Computed values of volume per atom and Debye temperature for crystals that contain iron

For 16 crystals that contain iron, the volume per atom and Debye temperature given below were calculated with EAM, using LAMMPS.

```
crystal     structure  volume per atom (Å³)  elastic Debye temperature (K)
Fe4CoNi3          R3m                  11.3                          358.8
Fe5Co4Pd         P4/m                  11.7                          404.7
FeCoNi4Pt3         Cm                  11.9                          287.6
Fe4CoNi5       P4/mmm                  11.3                          389.3
FePd3Pt4        P-4m2                  14.4                          282.7
FeCo2Ni        P4/mmm                  11.2                          385.0
FeCoNi           Imm2                  11.2                          374.8
Fe3Co3Ni2        P2/c                  11.2                          365.6
FeNiPdPt         Pmm2                  13.0                          290.3
Fe5Co4Ni       P4/mmm                  11.4                          406.9
FeCoPdPt         Pmmm                  13.0                          302.6
FePd6Pt          Cmcm                  14.3                          297.9
Fe3Ni4Pt       I4/mmm                  11.2                          340.1
FeCo2Pd          P4mm                  12.3                          338.2
Fe2CoPt          Pmmm                  11.9                          262.2
TiTaFe2       Heusler                  13.8                          326.8
```

The highest and lowest values of the Debye temperature are those of Fe5Co4Ni (406.9 K) and Fe2CoPt (262.2 K). In general, the volume per atom is smaller where the Debye temperature is higher. Contrary to this tendency, the volume per atom of Fe5Co4Pd (11.7 Å³) is larger than that of Fe3Ni4Pt (11.2 Å³), even though the Debye temperature of Fe5Co4Pd (404.7 K) is higher than that of Fe3Ni4Pt (340.1 K). FeCoNi4Pt3 and FePd3Pt4 differ little in Debye temperature, 287.6 K compared with 282.7 K, but considerably in volume per atom, 11.9 Å³ compared with 14.4 Å³. The 7 crystals in the table that contain platinum differ in mean Debye temperature from the others: 294.8 K compared with 372.2 K.